Computed maximum shift of a host atom and maximum gap near the Fermi level for point defects in crystals that contain tantalum

For 11 point defects in crystals that contain tantalum, I ran PBE calculations in VASP and collected the maximum shift of a host atom and maximum gap near the Fermi level in the table below.

```
crystal    crystal structure                                             defect  max. shift of a host atom (Å)  max. gap near the Fermi level (eV)
TaNbP2O10               P4mm                 Ta-on-P antisite, cell of 28 atoms                           0.34                                 3.2
Lu2TaNbO8                 P2  Nb-on-Lu antisite (site 2 of 2), cell of 24 atoms                           0.21                                 3.1
TaAsO5                  Pnma          O vacancy (site 4 of 4), cell of 27 atoms                           2.58                                 2.9
Li2TaNbO6                 R3  Ta-on-Li antisite (site 1 of 2), cell of 40 atoms                           0.33                                 2.8
Ta2O5                   Pbam          O vacancy (site 1 of 3), cell of 27 atoms                           0.24                                 2.5
Y2TaNbO8                  P2                  Ta interstitial, cell of 25 atoms                           0.29                                 2.3
TaAlO4                I4_1md                Ta-on-Al antisite, cell of 36 atoms                           0.17                                 2.1
TaNbO5                    Cm          O vacancy (site 2 of 4), cell of 27 atoms                           0.26                                 2.1
LiTaO3                  Cmcm                Ta-on-Li antisite, cell of 30 atoms                           0.24                                 2.0
YTaSi2O8               I-4m2          O vacancy (site 1 of 2), cell of 35 atoms                           0.17                                 1.8
K2TaNbO6               Fm-3m                        K vacancy, cell of 29 atoms                           0.05                                 1.8
```

There is a tendency for the maximum gap near the Fermi level to be larger where the maximum shift of a host atom is larger. The Ta interstitial in Y2TaNbO8 and the Nb-on-Lu antisite in Lu2TaNbO8 go against this: the maximum shift of a host atom of the Ta interstitial in Y2TaNbO8 is larger (0.29 Å against 0.21 Å), yet its maximum gap near the Fermi level is smaller (2.3 eV against 3.1 eV). The extremes of the maximum shift of a host atom are the O vacancy in TaAsO5 at 2.58 Å and the K vacancy in K2TaNbO6 at 0.05 Å.